# The volume per atom, density and band gap of crystals that contain arsenic

In this table you will find 8 crystals that contain arsenic. I computed their volume per atom, density and band gap with PBE+D3(BJ)-ATM, running the unnamed code. Unlike the other values, the mean atomic mass follows from the chemical formula and not from the calculations.

```
crystal	structure	volume per atom (Å³)	density (g/cm³)	mean atomic mass (u)	band gap (eV)
As2O3	P-3m1	11.677	5.6	40	0.82
NbAs	WC type	17.164	8.1	84	0.00
NbAs	I4_1md	17.200	8.1	84	0.00
MgZnAsF	P3m1	20.340	3.7	46	0.41
AlAs	wurtzite	22.789	3.7	51	1.71
Al2In2AsP3	Cmm2	23.409	4.0	56	1.28
AlGaIn2AsP3	Cm	23.460	4.4	62	0.99
Ga2In2AsP3	Cmm2	23.510	4.7	67	0.60
```

As a rough rule, the larger the band gap, the lower the density, with some exceptions. Not every pair fits. For AlGaIn2AsP3 and MgZnAsF the band gap is 0.99 eV and 0.41 eV, the density 4.4 g/cm³ and 3.7 g/cm³, so AlGaIn2AsP3 has the higher density in spite of its larger band gap. Among the 3 crystals that contain aluminium, the band gap averages 1.33 eV. Among the others it averages 0.37 eV.

I should mention that PBE+D3(BJ)-ATM usually gives band gaps smaller than the measured values. Keep in mind that some of these crystals exist only on paper, and calculations like these do not show which of them can be made.